Calculated Debye temperature and mean nearest-neighbour distance for crystals that contain selenium

This table gives calculated values of the Debye temperature and mean nearest-neighbour distance for 6 crystals that contain selenium. All calculations were carried out with PBE in CP2K.

| crystal | elastic Debye temperature (K) | mean nearest-neighbour distance (Å) |
|---|---|---|
| CaZrSeO2 (P4/mmm) | 455 | 2.378 |
| RuSe2 (Pnnm) | 406 | 2.484 |
| NbSeF2 (P4/mmm) | 374 | 2.170 |
| ZnSe (wurtzite) | 265 | 2.490 |
| GaInCdSe4 (I-4) | 198 | 2.526 |
| Cs2NiPd2Se4 (Fmmm) | 107 | 2.707 |

Cs2NiPd2Se4 has the largest mean nearest-neighbour distance in the table, at 2.707 Å, whereas the smallest mean nearest-neighbour distance belongs to NbSeF2, at 2.170 Å. The mean nearest-neighbour distance and the Debye temperature broadly move in opposite directions. A crystal with a larger mean nearest-neighbour distance will usually have a lower Debye temperature, though not always. The trend does not hold everywhere. Compare CaZrSeO2 and NbSeF2, with a mean nearest-neighbour distance of 2.378 Å and 2.170 Å respectively. Although CaZrSeO2 has the larger mean nearest-neighbour distance, its Debye temperature of 455 K is higher than the 374 K found for NbSeF2. A similar mean nearest-neighbour distance does not imply a similar Debye temperature. For RuSe2 and ZnSe the mean nearest-neighbour distances are 2.484 Å and 2.490 Å, whereas the Debye temperatures are 406 K and 265 K.